# Band gap and volume per atom across a set of crystals of space group R3c

Using the unnamed code with r2SCAN, I calculated the band gap and volume per atom of 10 crystals of space group R3c, as listed below.

| crystal | band gap (eV) | volume per atom (Å³) |
|---|---|---|
| Li3BiS3 | 3.017 | 19.99 |
| SrTiO3 | 2.476 | 11.95 |
| LiNbS3 | 1.095 | 19.52 |
| NaNbSe3 | 0.854 | 24.98 |
| TaAgS3 | 0.832 | 20.41 |
| NaBiO3 | 0.790 | 13.16 |
| NbAgS3 | 0.600 | 20.66 |
| Ag3AsO4 | 0.437 | 14.46 |
| VAgS3 | 0.167 | 18.93 |
| SrHgF3 | 0.000 | 18.80 |

I could not see any clear link between the volume per atom and the band gap in these results.